The table lists the formation energies of 11 crystals of space group P3m1, calculated with r2SCAN in GPAW. The mean atomic mass in the table was obtained from the chemical formula and was not a result of the calculations.

| crystal | formation energy (eV/atom) | mean atomic mass (u) |
|---|---|---|
| GeSn3C2 | 0.7160 | 75.46 |
| Ni2Cu3Au4Sn3 | 0.0609 | 121.00 |
| HfSi3C4 | -0.2147 | 38.85 |
| Ni7Si2Ge2 | -0.3000 | 55.66 |
| Zr2HfSiC4 | -0.3238 | 54.63 |
| Al4Pt2Ru2Mo | -0.3332 | 88.46 |
| Al3In3PN5 | -0.5951 | 43.87 |
| Mg3Zn2CdTe6 | -0.7918 | 90.14 |
| Zn5HgS6 | -0.8592 | 59.99 |
| MgZn2HgS4 | -0.9525 | 60.49 |
| Mg5Hg3SeS7 | -1.1130 | 64.17 |

No clear relation between the mean atomic mass and the formation energy was found in this table.